We calculated the effective hole mass and density of 14 crystals that contain mercury with PBE, using SIESTA 5.4.2, and list them in the table.

\begin{tabular}{lrr}
\hline
crystal & hole mass (mₑ) & density (g/cm³) \\
\hline
CdHgW2O8 (P2) & 1.167 & 8.4 \\
HgPbTe2 (R3m) & 0.471 & 6.5 \\
HgPb3SeS3 (Pm) & 0.305 & 6.4 \\
HgPb3Te4 (R3m) & 0.460 & 6.1 \\
Mg2Hg3Te4Se (Imm2) & 0.130 & 6.1 \\
MgCdHg2Te4 (Pc) & 0.097 & 6.0 \\
Mg2Hg4SeS5 (P3m1) & 0.195 & 5.8 \\
MgZn5Hg2Te8 (P3m1) & 0.217 & 5.6 \\
ZnCu4HgSi2Se8 (C2) & 0.169 & 5.4 \\
Zn3HgS4 (Cm) & 0.382 & 4.9 \\
Mg3HgTe4 (R3m) & 0.239 & 4.6 \\
BaHgSe2 (R-3m) & 0.756 & 4.5 \\
Be3HgS4 (Cm) & 0.658 & 4.3 \\
Mg5ZnHg2Se4S4 (P1) & 0.433 & 4.1 \\
\hline
\end{tabular}

Among these crystals, Mg5ZnHg2Se4S4 has the lowest density, 4.1 g/cm³, and CdHgW2O8 the highest, 8.4 g/cm³. Sorting the crystals by density leaves their effective hole mass without any recognisable pattern. It should be kept in mind that such calculations do not establish that all of these crystals can be prepared, since some of them exist only on paper.